### Volume per atom, formation energy and band gap for a set of crystals that contain barium

The table below lists the volume per atom, formation energy and band gap of 6 crystals that contain barium, as calculated with r2SCAN+D4 in VASP. The mean atomic mass requires no calculation of the kind described above, since it is fixed by the formula.

| crystal | structure | volume per atom (Å³) | formation energy (eV/atom) | mean atomic mass (u) | band gap (eV) |
|---|---|---|---|---|---|
| BaLiLaTeO6 | F-43m | 12.7 | −2.614 | 50.7 | 4.04 |
| BaMg3O4 | Pm-3m | 13.4 | −2.298 | 34.3 | 0.81 |
| BaNaLaTeO6 | F-43m | 13.5 | −2.535 | 52.3 | 3.70 |
| BaLaAgTeO6 | F-43m | 14.5 | −2.121 | 60.8 | 0.78 |
| Ba3MgO4 | Pm-3m | 19.0 | −2.503 | 62.5 | 1.09 |
| BaZnSi | P6_3/mmc | 26.6 | −0.455 | 76.9 | 0.00 |

If the crystals are sorted by band gap, they fall in exactly the reverse order of that obtained by sorting them by formation energy, without exception. Among these crystals, BaLiLaTeO6 has the largest band gap and BaZnSi the smallest.